### Calculated lattice parameter c and density of crystals of space group P2 that contain chlorine

For a first look at crystals of space group P2 that contain chlorine, the table shows the lattice parameter c and density of 6 of them, as calculated with PBE+D3(BJ) in VASP.

| crystal | c (Å) | density (g/cm³) |
|---|---|---|
| ZrHfI4Cl4 | 6.61 | 4.450 |
| ZrHfBr4Cl4 | 6.44 | 4.040 |
| LuTaCl8 | 6.22 | 3.896 |
| TaInCl8 | 6.09 | 3.456 |
| TaGaCl8 | 6.05 | 3.188 |
| TaAlCl8 | 6.05 | 2.927 |

As a general tendency, the lattice parameter c is larger where the density is higher.